## Calculated density of states near the Fermi level and distance to the site's neighbours for point defects in crystals that contain carbon

The following 10 point defects in crystals that contain carbon were calculated with r2SCAN in VASP 6.6.1, and the table reports their density of states near the Fermi level and distance to the site's neighbours.

| crystal | crystal structure | defect | DOS within 0.4 eV of the Fermi level (states/eV per atom) | mean distance to neighbours (Å) |
|---|---|---|---|---|
| VWC2 | Pmm2 | 12.5% B | 0.71 | 2.200 |
| V2AlC | P6_3/mmc | Mo-doped, cell of 32 atoms | 0.53 | 2.090 |
| Hf4CN | Cmmm | 25% V | 0.50 | 2.050 |
| Ti2W2SiC3 | P-3m1 | 8.33% Nb | 0.40 | 2.179 |
| TiNbAlC | P-3m1 | 25% N | 0.34 | 2.194 |
| NbSiC2 | P3m1 | Sb-doped, cell of 36 atoms | 0.34 | 2.160 |
| HfTiCN | R3m | Pb-doped, cell of 28 atoms | 0.30 | 2.434 |
| TaC | I4/mmm | P-doped, −1.6% biaxial strain in the (001) plane, cell of 32 atoms | 0.28 | 2.383 |
| Hf3CN2 | P2/m | 12.5% O | 0.26 | 2.349 |
| Zr3HfCN3 | I4mm | 8.33% O | 0.25 | 2.374 |

Crystals with a larger distance to the site's neighbours tend to have a lower density of states near the Fermi level, although the trend is not without exceptions. VWC2 with 12.5% B and Sb-doped NbSiC2 run counter to this tendency. VWC2 with 12.5% B has the larger distance to the site's neighbours of the two, 2.200 Å against 2.160 Å, but a higher density of states near the Fermi level, 0.71 states/eV per atom against 0.34 states/eV per atom. Among the crystals listed, VWC2 with 12.5% B has the highest density of states near the Fermi level, at 0.71 states/eV per atom, while Zr3HfCN3 with 8.33% O has the lowest, at 0.25 states/eV per atom.